Change in volume per atom and distance to the site's neighbours across point defects in crystals that contain tin

Ran 10 point defects in crystals that contain tin in UPET with PET-OMAD-S. The table lists the resulting change in volume per atom and distance to the site's neighbours.

\begin{tabular}{lrrrr}
\hline
crystal & crystal structure & defect & change in volume (\%) & mean distance to neighbours (Å) \\
\hline
V3Sn & Pm-3n & 8.33\% Mo & 0.864 & 2.86 \\
Si7Ge4Sn & Cm & 7.14\% P & -0.329 & 2.38 \\
Au5Sn & R32 & 5\% Ga & 0.117 & 2.92 \\
Ni2AgSn & R-3m & 25\% Cu, +1.6\% biaxial strain in the (111) plane & -0.947 & 2.56 \\
Si5Sn7 & P3m1 & 4.76\% Al & -1.372 & 2.61 \\
AuSn & NiAs type & 6.25\% Al & -1.232 & 2.71 \\
Si3Ge2SnC2 & P3m1 & B-doped, cell of 32 atoms & 0.643 & 1.99 \\
CuAu5Sn6 & P-3m1 & 20\% Pd & -2.537 & 2.76 \\
Sn & I4/mmm & 3.12\% Pb & 0.515 & 3.35 \\
Au2PdSn3 & P-3m1 & 16.7\% Zn & 0.476 & 2.78 \\
\hline
\end{tabular}

Distance to the site's neighbours runs from 1.99 Å for B-doped Si3Ge2SnC2 up to 3.35 Å for Sn with 3.12% Pb. Change in volume per atom shows no clear dependence on distance to the site's neighbours in these rows. CuAu5Sn6 with 20% Pd and Au2PdSn3 with 16.7% Zn have nearly the same distance to the site's neighbours (2.76 Å and 2.78 Å). Their changes in volume per atom differ clearly: -2.537 % and 0.476 %. Mean distance to the site's neighbours for the 3 crystals that contain silicon: 2.33 Å. For the rest: 2.85 Å.